For this part of the report, 11 crystals that contain cadmium were calculated with WC in SIESTA, and their effective hole mass and minimum direct gap are given in the table.

\begin{tabular}{lrrr}
\hline
crystal & structure & hole mass (mₑ) & minimum direct gap (eV) \\
\hline
AlCdS2Cl & P2/m & 1.14 & 1.60 \\
Mg2Cd3Te5 & R3m & 0.25 & 1.13 \\
MgZnCdS3 & P3m1 & 0.45 & 1.79 \\
Be3Cd3Se5S & P3m1 & 0.42 & 0.94 \\
CdSnTeSe & R3m & 0.31 & 0.90 \\
MgZn2Cd2S5 & R3m & 0.45 & 1.64 \\
Mg2Zn3CdSe6 & P3m1 & 0.40 & 1.16 \\
Cd3HgSeS3 & P3m1 & 0.18 & 0.47 \\
MgCd3S4 & Amm2 & 0.43 & 1.55 \\
Cd5Se4S & I-4m2 & 0.17 & 0.65 \\
ZnCdGe2O6 & R3 & 2.26 & 1.88 \\
\hline
\end{tabular}

- At the top end, the minimum direct gap of ZnCdGe2O6 was 1.88 eV. At the bottom end was Cd3HgSeS3, with a minimum direct gap of 0.47 eV.
- I found that a larger effective hole mass usually went together with a larger minimum direct gap.
- AlCdS2Cl and MgZnCdS3 went against this. With 1.14 mₑ, AlCdS2Cl had a larger effective hole mass than MgZnCdS3, which had 0.45 mₑ. Even so, the minimum direct gap of AlCdS2Cl, 1.60 eV, was smaller than that of MgZnCdS3, 1.79 eV.